We begin with a table of 18 sheets that contain antimony, giving the effective electron mass and effective hole mass of each as calculated with PBE+D3(BJ) in the program GPAW.

```
crystal                form  electron mass (mₑ)  hole mass (mₑ)
Sb4Te3Se3          2 layers                0.10            0.24
Ga2Sb4Te3Se6   single layer                0.42            0.56
Sb2Te3             2 layers                0.09            0.13
BiSbI6         single layer                0.37            1.62
Sb2Te2Se       single layer                0.11            0.30
SbI3           single layer                0.36            1.27
BiSbS3             2 layers                0.41            4.26
BiSbTe2Se          2 layers                0.09            0.28
BiSbSe2I2      single layer                0.27            1.15
Bi2Sb2Te5Se    single layer                0.10            0.25
AgSbBr4            2 layers                0.43            1.36
Sb2S3              2 layers                0.15            0.82
SbAsI6         single layer                0.36            1.12
BiSbTe2S       single layer                0.10            0.28
AgSbP2Se6          2 layers                0.16            0.86
Sb2TeSeS       single layer                0.11            0.56
Bi2Sb2Te2Se3S      2 layers                0.11            0.76
BiSbSe3        single layer                0.17            0.67
```

Crystals with a larger effective hole mass tend, on the whole, to have a larger effective electron mass as well. This does not hold for every pair. Although the effective hole mass of BiSbSe2I2 (1.15 mₑ) is larger than that of Ga2Sb4Te3Se6 (0.56 mₑ), the effective electron mass of BiSbSe2I2 is smaller: 0.27 mₑ against 0.42 mₑ. The 9 crystals that contain tellurium have a mean effective electron mass of 0.14 mₑ, while the others average 0.30 mₑ.